Below are bulk modulus, shear modulus and minimum optical phonon frequency for 7 crystals of space group Pmm2, as obtained from calculations with PBEsol in VASP.

```
crystal     bulk modulus (GPa)  shear modulus (GPa)  min. optical phonon at Γ (cm⁻¹)
TaVN2                   347.89               254.12                              244
Ni3Ir                   255.11                95.58                              129
BaHf2PbO6               160.62                85.42                               35
AlGa5As3P3               77.47                47.10                               58
AlGaSbAs                 60.10                34.16                               63
Be3CdTe3Se               57.93                31.57                               52
BeCdSeS                  69.80                29.23                               83
```

Where the shear modulus is higher, the bulk modulus is usually higher too. Compared with BeCdSeS, AlGaSbAs has a higher shear modulus (34.16 GPa against 29.23 GPa) but a lower bulk modulus (60.10 GPa against 69.80 GPa), contrary to the tendency. Of all entries, TaVN2 shows the highest shear modulus (254.12 GPa) and BeCdSeS the lowest (29.23 GPa).